**Band gap, volume per atom and formation energy for crystals of space group I4/mmm that contain oxygen**

The table lists 9 crystals of space group I4/mmm that contain oxygen with their band gap, volume per atom and formation energy. All values were calculated with LDA in GPAW 26.7.0. Band gaps calculated with LDA are usually smaller than measured ones. Volumes calculated with LDA tend to be slightly smaller than measured ones. The densities come out slightly too high as a result.

\begin{tabular}{lrrr}
\hline
crystal & band gap (eV) & volume per atom (Å³) & formation energy (eV/atom) \\
\hline
Bi2TeO2 & 0.000 & 19.281 & -1.0996 \\
Ta2O5 & 1.542 & 18.320 & -2.9892 \\
Bi2SeO2 & 0.486 & 17.670 & -1.1831 \\
Ba2ZrO4 & 3.041 & 16.169 & -3.4512 \\
ZrPb2O4 & 1.736 & 14.967 & -2.2669 \\
Ba2CaZr4PbO12 & 3.353 & 13.849 & -3.4062 \\
Ca2ZrO4 & 3.030 & 13.706 & -3.4215 \\
Ba4Sc2TaNbO12 & 0.710 & 13.417 & -3.4941 \\
TiO2 & 1.506 & 11.494 & -3.3462 \\
\hline
\end{tabular}

Bi2TeO2 has the largest volume per atom, with 19.281 Å³. TiO2 has the smallest, with 11.494 Å³. The volume per atom mostly rises with the formation energy. Crystals with a higher formation energy usually show a larger volume per atom. Against the trend, the volume per atom of TiO2 is smaller than that of Ba2ZrO4, at 11.494 Å³ against 16.169 Å³. This holds although the formation energy of TiO2 is higher, at -3.3462 eV/atom against -3.4512 eV/atom.